I used GPAW 26.7.0 with PBEsol to calculate the elastic constant C13, elastic constant C44 and minimum optical phonon frequency of the 13 crystals of space group P4/mmm in this table.

```
crystal   C13 (GPa)  C44 (GPa)  min. optical phonon at Γ (cm⁻¹)
Tl2BrF         10.8          3                             −117
HfTeF2         11.8         22                             −101
KLaZr2O6      100.7         69                              −75
InTlI2         16.0          8                               18
CdPbSe2        25.8         18                               29
Cu2PtW        209.3         47                               64
Al2PtW        179.1        125                               86
CaYAsS         23.1         39                              107
Ta2IrW        200.7        101                              111
Ru2SiGe       147.8         72                              119
TaMoC2        133.4        166                              144
NbAlCo2       159.6        125                              167
FeCu          168.6        114                              195
```

The minimum optical phonon frequency ranges from −117 cm⁻¹ for Tl2BrF to 195 cm⁻¹ for FeCu. On the whole, the elastic constant C44 is higher where the minimum optical phonon frequency is higher. Ru2SiGe and Al2PtW go against this. Ru2SiGe has the higher minimum optical phonon frequency of the two, 119 cm⁻¹ compared with 86 cm⁻¹, but its elastic constant C44, 72 GPa, is lower than the 125 GPa of Al2PtW.

In the table of phonon frequencies, a negative value stands for an imaginary frequency, and that tells me the structure is not stable in this form.